Listed below are 11 crystals of space group I4mm together with their formation energy, mean nearest-neighbour distance and density, as calculated with PBEsol in VASP 6.6.1. It should be kept in mind that the mean atomic mass follows from the formula alone and is not a computed result.

```
crystal,formation energy (eV/atom),mean atomic mass (u),mean nearest-neighbour distance (Å),density (g/cm³)
Cs2MnH5F,-0.589,38.3,1.97,3.4
Li2TaNbO6,-2.654,38.4,1.94,5.2
TaSiGe,-0.369,93.9,2.71,10.3
ScNiPtSi2,-0.796,71.0,2.42,7.9
Ca4AsPO,-1.745,40.3,2.53,3.1
Zr3HfSi4Se4,-1.153,73.4,2.66,6.8
CdSnPb3S5,-0.512,101.3,2.73,6.9
In2Ni3Ag,0.028,85.6,2.54,9.2
LaInRh2Bi,-0.439,133.7,2.77,9.9
SrNi2BiP,-0.553,89.0,2.48,7.5
Zr4Ti4CdAg3,-0.074,82.7,2.83,7.3
```

The density spans a range from 3.1 g/cm³ for Ca4AsPO to 10.3 g/cm³ for TaSiGe. There is a general tendency for the density to be higher where the mean atomic mass is higher. One exception is CdSnPb3S5: its mean atomic mass of 101.3 u is higher than that of ScNiPtSi2 (71.0 u), but its density, 6.9 g/cm³, is lower than the 7.9 g/cm³ of ScNiPtSi2. The volume per atom explains the result. It is 24.348 Å³ for CdSnPb3S5 and 14.974 Å³ for ScNiPtSi2, and this difference more than makes up for the heavier atoms of CdSnPb3S5, so CdSnPb3S5 has the lower density.